**Density of states near the Fermi level and work function for single layers**

Listed below are 14 single layers. For each, the density of states near the Fermi level and work function were calculated with optB86b-vdW, using VASP 6.6.1. The crystal structures had been relaxed with PBEsol before these calculations.

```
crystal,DOS within 0.2 eV of the Fermi level (states/eV per atom),work function (eV)
CoPdBr4,1.38,5.55
CoPtBr4,1.19,5.09
VClO,0.78,5.38
MnFeP2S6,0.78,5.22
SnCl5,0.76,7.01
MnPTe3,0.74,4.47
MnFeP2Se6,0.72,4.87
VMoS4,0.54,6.09
TiClO,0.50,5.31
NbMoS4,0.49,6.17
CrNiS2Br2,0.44,5.75
MnPSe3,0.42,4.88
SnTe5,0.42,5.05
MnFeP2Te6,0.39,4.57
```

These data show no clear dependence of the work function on the density of states near the Fermi level. For the 3 crystals that contain bromine, the density of states near the Fermi level averages 1.00 states/eV per atom. For all others it averages 0.59 states/eV per atom. Among these crystals, the density of states near the Fermi level is highest for CoPdBr4 (1.38 states/eV per atom). It is lowest for MnFeP2Te6 (0.39 states/eV per atom).